**Germanium-doped crystals: density of states near the Fermi level, distance to the site's neighbours, substitution energy and change in volume per atom**

Below, 6 germanium-doped crystals with their density of states near the Fermi level, distance to the site's neighbours, substitution energy and change in volume per atom, each value calculated at the PBEsol level in the unnamed code.

| crystal | crystal structure | defect | DOS within 0.4 eV of the Fermi level (states/eV per atom) | mean distance to neighbours (Å) | substitution energy (eV) | change in volume (%) |
|---|---|---|---|---|---|---|
| FeNi3 | Cu3Au type | Ge-doped, cell of 32 atoms | 0.944 | 2.502 | -0.19 | 1.0 |
| HfTi3Si8 | C222 | Ge-doped, cell of 36 atoms | 0.361 | 2.703 | 0.27 | 0.5 |
| Al5Mo | P6_322 | Ge-doped, cell of 36 atoms | 0.208 | 2.780 | 0.33 | 0.0 |
| TiTaSi4 | F222 | Ge-doped, cell of 36 atoms | 0.278 | 2.842 | 0.43 | 0.5 |
| Al3Cu2 | P-3m1 | Ge-doped, cell of 30 atoms | 0.281 | 2.526 | 0.87 | 0.9 |
| AlPt | P2_13 | Ge-doped, cell of 32 atoms | 0.125 | 2.612 | 1.37 | 0.3 |

The largest change in volume per atom in the table belongs to Ge-doped FeNi3 (1.0 %), the smallest to Ge-doped Al5Mo (0.0 %). In most cases, the crystal with the larger change in volume per atom also has the higher density of states near the Fermi level. Ge-doped Al3Cu2 goes against this: its change in volume per atom is larger than that of Ge-doped HfTi3Si8 (0.9 % against 0.5 %), yet its density of states near the Fermi level is lower (0.281 states/eV per atom against 0.361 states/eV per atom). Defect energies are for neutral defects, with atoms exchanged with the pure elements.